For 9 crystals of space group P4/mmm, the following table gives the elastic constant C13, bulk modulus and longitudinal speed of sound as calculated with PET-MAD-S 1.6 in UPET 0.3.1.

| crystal | C13 (GPa) | bulk modulus (GPa) | longitudinal speed of sound (km/s) |
|---|---|---|---|
| GeSnTeS | 9.0 | 51.79 | 4.1 |
| Rb2AgSbI6 | 9.2 | 18.04 | 2.5 |
| MgSnTeSe | 16.7 | 48.74 | 4.0 |
| HgPbSe2 | 29.4 | 52.46 | 3.1 |
| YHfRu2 | 67.5 | 142.15 | 4.6 |
| ZrAg5 | 81.2 | 90.16 | 3.7 |
| Al2PtRu | 133.7 | 193.79 | 5.7 |
| InPt6Bi | 146.2 | 177.26 | 3.7 |
| NbIrRu2 | 206.5 | 253.14 | 5.5 |

The longitudinal speed of sound and the bulk modulus mostly go up together in this table: a higher longitudinal speed of sound usually comes with a higher bulk modulus. Not every crystal fits, though. GeSnTeS has a higher longitudinal speed of sound than InPt6Bi (4.1 km/s against 3.7 km/s), yet a lower bulk modulus (51.79 GPa against 177.26 GPa).

The 3 crystals that contain ruthenium have a mean longitudinal speed of sound of 5.3 km/s. The others average 3.5 km/s. The longitudinal speed of sound ranges from 2.5 km/s for Rb2AgSbI6 up to 5.7 km/s for Al2PtRu.